For 11 crystals that contain lithium, the mean nearest-neighbour distance, density and shear modulus were calculated with PBEsol in VASP 6.6.1 and collected in the table below.

| crystal | structure | mean nearest-neighbour distance (Å) | density (g/cm³) | shear modulus (GPa) |
|---|---|---|---|---|
| Li2IBr | P4/mmm | 2.83 | 3.988 | 16 |
| Li4BN2Cl | P4/mmm | 1.87 | 1.237 | 10 |
| LiAgSe | half-Heusler | 2.66 | 5.546 | 19 |
| Li2NbBiO6 | R-3 | 1.97 | 6.095 | 77 |
| LiBrF6 | R-3 | 1.92 | 2.752 | 4 |
| Li4ZnCdCl8 | F-43m | 2.41 | 2.877 | 13 |
| Li2GaInO4 | P2/m | 2.09 | 5.504 | 63 |
| NaLiSi4N6 | Cm | 1.80 | 3.058 | 117 |
| Li2GaNi3 | R-3m | 2.50 | 5.686 | 54 |
| NaLi3O2 | Pn-3m | 2.13 | 2.116 | 15 |
| Li2HI | P4/mmm | 2.66 | 2.944 | 16 |

A higher shear modulus mostly went together with a higher density. Compared with LiAgSe, NaLiSi4N6 had a higher shear modulus, 117 GPa against 19 GPa, but a lower density, 3.058 g/cm³ against 5.546 g/cm³, contrary to the tendency.